## Notes on density of states at the Fermi level and density of states near the Fermi level of elemental crystals

The table below lists the density of states at the Fermi level and density of states near the Fermi level of 6 elemental crystals, which I calculated with WC in FLEUR. The structures were relaxed beforehand with PBEsol, not with the method used here.

```
crystal  structure  DOS at the Fermi level (states/eV per atom)  DOS within 0.2 eV of the Fermi level (states/eV per atom)
Fe             bcc                                        0.932                                                        1.0
W              bcc                                        0.435                                                        0.5
Co             fcc                                        1.178                                                        1.1
Ta             bcc                                        1.284                                                        1.3
Mo             bcc                                        0.591                                                        0.6
Ti             bcc                                        2.039                                                        2.1
```

I checked the ranking: by density of states near the Fermi level and by density of states at the Fermi level the crystals come out in the same order, without a single exception. The density of states at the Fermi level ranges from 0.435 states/eV per atom for W to 2.039 states/eV per atom for Ti.